### Crystals of space group P-3m1, calculated minimum direct gaps

Below are minimum direct gaps of 8 crystals of space group P-3m1. We calculated them with FLEUR MaX-R8.1 at the PBEsol level. The mean atomic mass is not a calculated result. It follows from the formula.

```
crystal    mean atomic mass (u)  minimum direct gap (eV)
Bi2Se3                   130.97                     0.36
Lu2SO2                    82.80                     3.05
SrMg2Bi2                 110.84                     0.51
Na2CuBr3                  58.21                     1.38
Ca3Sb2                    72.75                     0.95
Mg6Te5Se                  71.90                     1.09
Sc2O3                     27.58                     3.89
Sr2NiPtO6                 52.50                     1.07
```

The largest minimum direct gap in the table belongs to Sc2O3, at 3.89 eV. The smallest belongs to Bi2Se3, at 0.36 eV. In this table, the minimum direct gap tends to drop as the mean atomic mass rises. Compare Lu2SO2 (mean atomic mass 82.80 u, minimum direct gap 3.05 eV) with Sr2NiPtO6 (mean atomic mass 52.50 u, minimum direct gap 1.07 eV). Here the crystal with the higher mean atomic mass has the larger minimum direct gap.